This table holds 17 crystals of space group Cm. Each row gives the minimum optical phonon frequency and shear modulus, calculated with PET-MAD-S 1.6 in UPET 0.3.1.

| crystal | min. optical phonon at Γ (cm⁻¹) | shear modulus (GPa) |
|---|---|---|
| Ga5InSb6 | 42.4 | 28.58 |
| GaIn4Sb5 | 42.9 | 22.46 |
| Si3Ge3PbC | 84.7 | 51.66 |
| Si9GeC4 | 140.0 | 90.92 |
| In8AsN7 | 46.3 | 45.92 |
| AlGa4Sb4P | 56.4 | 32.77 |
| Al3B5As4N4 | 37.3 | 34.68 |
| TiW2MoSi5 | 131.8 | 125.96 |
| Sc3Al2InN6 | 136.9 | 80.89 |
| Hf2Ti2CN3 | 123.1 | 159.03 |
| In4AsP3 | 51.9 | 28.96 |
| ZnGaAgSe3 | 37.0 | 20.54 |
| SiSnPb | 33.2 | 21.60 |
| Al3Ga2AsP4 | 92.4 | 46.64 |
| AlGa4Sb4As | 56.2 | 31.48 |
| Hf4TeSe2S5 | 54.1 | 28.18 |
| La2Ga3Ir2Sb3 | 53.7 | 28.80 |

The shear modulus ranges from 20.54 GPa for ZnGaAgSe3 to 159.03 GPa for Hf2Ti2CN3. The shear modulus and the minimum optical phonon frequency tend to rise together. A higher shear modulus usually goes with a higher minimum optical phonon frequency. An exception is Al3B5As4N4 against Hf4TeSe2S5: Al3B5As4N4 has the higher shear modulus of the two (34.68 GPa against 28.18 GPa), yet its minimum optical phonon frequency of 37.3 cm⁻¹ is lower than that of Hf4TeSe2S5 (54.1 cm⁻¹). In8AsN7 and AlGa4Sb4As also break the trend. In8AsN7 has the higher shear modulus, 45.92 GPa against 31.48 GPa. Yet its minimum optical phonon frequency is lower than that of AlGa4Sb4As, 46.3 cm⁻¹ against 56.2 cm⁻¹. The shear modulus of In8AsN7 is 45.92 GPa. The shear modulus of Al3Ga2AsP4 is 46.64 GPa, nearly the same. Yet the minimum optical phonon frequency is 46.3 cm⁻¹ for In8AsN7 and 92.4 cm⁻¹ for Al3Ga2AsP4.